The table below gives the calculated minimum direct gap and effective electron mass of 10 crystals that contain potassium, obtained with LDA in CP2K. All structures were relaxed with r2SCAN before these calculations.

```json
[
  {"crystal": "K2GeSnCl6 (Pm)", "minimum direct gap (eV)": 3.083, "electron mass (mₑ)": 0.835},
  {"crystal": "KLaTiO4 (P4/nmm)", "minimum direct gap (eV)": 2.447, "electron mass (mₑ)": 0.780},
  {"crystal": "K2SnF6 (Fm-3m)", "minimum direct gap (eV)": 5.289, "electron mass (mₑ)": 0.690},
  {"crystal": "K2SnCl6 (P4/mnc)", "minimum direct gap (eV)": 2.425, "electron mass (mₑ)": 0.539},
  {"crystal": "CsKCl2 (Cmcm)", "minimum direct gap (eV)": 4.184, "electron mass (mₑ)": 0.432},
  {"crystal": "K2SnCl6 (Fm-3m)", "minimum direct gap (eV)": 2.134, "electron mass (mₑ)": 0.420},
  {"crystal": "KCdCO3F (P-6m2)", "minimum direct gap (eV)": 1.616, "electron mass (mₑ)": 0.398},
  {"crystal": "K2SnBr6 (Fm-3m)", "minimum direct gap (eV)": 0.915, "electron mass (mₑ)": 0.282},
  {"crystal": "KLaSn2O6 (P4/mmm)", "minimum direct gap (eV)": 1.617, "electron mass (mₑ)": 0.184},
  {"crystal": "Cs3K2AgSb2 (R-3m)", "minimum direct gap (eV)": 1.175, "electron mass (mₑ)": 0.163}
]
```

At the top end, K2GeSnCl6 reaches an effective electron mass of 0.835 mₑ, and at the bottom end Cs3K2AgSb2 has 0.163 mₑ. The minimum direct gap generally follows the effective electron mass: where one is larger, the other is usually larger. Not every pair fits. K2GeSnCl6 has an effective electron mass of 0.835 mₑ and K2SnF6 one of 0.690 mₑ, yet the minimum direct gap of K2GeSnCl6 (3.083 eV) is smaller than that of K2SnF6 (5.289 eV). Likewise, KLaTiO4 has a larger effective electron mass than CsKCl2 (0.780 mₑ and 0.432 mₑ respectively), although the minimum direct gap of KLaTiO4, 2.447 eV, is smaller than that of CsKCl2, 4.184 eV. In K2SnF6 0.690 mₑ, K2SnCl6 (Fm-3m) 0.420 mₑ, K2SnBr6 0.282 mₑ, where one element moves down its group, the effective electron mass goes down at every step.